Listed below are the volume per atom and formation energy of 12 crystals that contain gold. The numbers come from calculations with PBEsol as the method and CP2K as the code. No calculation enters the mean atomic mass, which follows from the composition given by each formula.

```json
[
  {"crystal": "AgAu3", "structure": "Pmm2", "mean atomic mass (u)": 174.69, "volume per atom (Å³)": 16.886, "formation energy (eV/atom)": -0.03},
  {"crystal": "InAu3", "structure": "Pmm2", "mean atomic mass (u)": 176.43, "volume per atom (Å³)": 18.100, "formation energy (eV/atom)": -0.10},
  {"crystal": "ZnAuAs", "structure": "half-Heusler", "mean atomic mass (u)": 112.42, "volume per atom (Å³)": 19.199, "formation energy (eV/atom)": 0.12},
  {"crystal": "Ca2AuN", "structure": "Cmcm", "mean atomic mass (u)": 72.78, "volume per atom (Å³)": 19.406, "formation energy (eV/atom)": -0.84},
  {"crystal": "CoAuSn2", "structure": "P3m1", "mean atomic mass (u)": 123.33, "volume per atom (Å³)": 19.828, "formation energy (eV/atom)": -0.02},
  {"crystal": "NiAuSn2", "structure": "P3m1", "mean atomic mass (u)": 123.27, "volume per atom (Å³)": 20.058, "formation energy (eV/atom)": -0.17},
  {"crystal": "In7Cu2Ag2Au", "structure": "P2", "mean atomic mass (u)": 111.96, "volume per atom (Å³)": 20.137, "formation energy (eV/atom)": -0.02},
  {"crystal": "AuBiS4", "structure": "P2/m", "mean atomic mass (u)": 89.03, "volume per atom (Å³)": 22.805, "formation energy (eV/atom)": -0.15},
  {"crystal": "AgAuSn2", "structure": "P3m1", "mean atomic mass (u)": 135.56, "volume per atom (Å³)": 23.348, "formation energy (eV/atom)": -0.09},
  {"crystal": "AuBiTe4", "structure": "P2/m", "mean atomic mass (u)": 152.72, "volume per atom (Å³)": 30.625, "formation energy (eV/atom)": -0.08},
  {"crystal": "Cs3RbAu7Sn2", "structure": "R3m", "mean atomic mass (u)": 161.57, "volume per atom (Å³)": 31.194, "formation energy (eV/atom)": -0.27},
  {"crystal": "InAuTe2", "structure": "P3m1", "mean atomic mass (u)": 141.75, "volume per atom (Å³)": 33.443, "formation energy (eV/atom)": -0.09}
]
```

Between the volume per atom and the formation energy, no consistent trend can be seen here. ZnAuAs and Ca2AuN sit almost level in volume per atom (19.199 Å³ and 19.406 Å³), while their formation energy values, 0.12 eV/atom and -0.84 eV/atom, are well apart. The largest volume per atom in this set belongs to InAuTe2 (33.443 Å³) and the smallest to AgAu3 (16.886 Å³).